**Computed change in volume per atom and distance to the site's neighbours across point defects in crystals that contain oxygen**

Using UPET with PET-OMat-S, we calculated the change in volume per atom and distance to the site's neighbours of 11 point defects in crystals that contain oxygen. The results are tabulated here.

```
crystal,crystal structure,defect,change in volume (%),mean distance to neighbours (Å)
Zr3TiO8,P-43m,6.25% N,0.7,1.8817
ZrHf3O8,P-42m,"Ti-doped, cell of 24 atoms",-2.1,1.8847
HfO2,P4_2/nmc,"Ti-doped, −3% biaxial strain in the (001) plane, cell of 24 atoms",-0.5,1.8876
LiMgVO4,Cmcm,"Zn-doped, cell of 28 atoms",0.5,2.0090
NaLiTa2O6,R3,"Nb-doped, cell of 40 atoms",0.2,2.0235
Na3SbO4,P2/c,12.5% N,2.2,2.0384
Ti2O,CdI2 type,25% N,0.3,2.1029
Mg2ZnO3,P-3m1,"N-doped, cell of 24 atoms",0.6,2.1340
ZnO,I4/mmm,"25% Fe, −0.8% biaxial strain in the (001) plane",0.9,2.1779
Mg6ZnO7,R-3m,14.3% N,1.6,2.1949
MgZn2O3,Cm,"Br-doped, cell of 36 atoms",4.6,2.5417
```

Across the set, distance to the site's neighbours spans 1.8817 Å (Zr3TiO8 with 6.25% N) to 2.5417 Å (Br-doped MgZn2O3). Where the distance to the site's neighbours is larger, the change in volume per atom is usually larger too. An exception is Nb-doped NaLiTa2O6, whose distance to the site's neighbours of 2.0235 Å exceeds that of Zr3TiO8 with 6.25% N (1.8817 Å), yet whose change in volume per atom (0.2 %) is smaller than that of Zr3TiO8 with 6.25% N (0.7 %). A further exception is N-doped Mg2ZnO3: its distance to the site's neighbours of 2.1340 Å is larger than the 2.0384 Å of Na3SbO4 with 12.5% N, yet its change in volume per atom of 0.6 % is smaller than that of Na3SbO4 with 12.5% N (2.2 %). A mean distance to the site's neighbours of 2.2621 Å is found for the 4 crystals that contain zinc. The remaining crystals average 1.9754 Å. Zr3TiO8 with 6.25% N and Ti-doped ZrHf3O8 have nearly equal distances to the site's neighbours (1.8817 Å and 1.8847 Å) but clearly different changes in volume per atom (0.7 % and −2.1 %).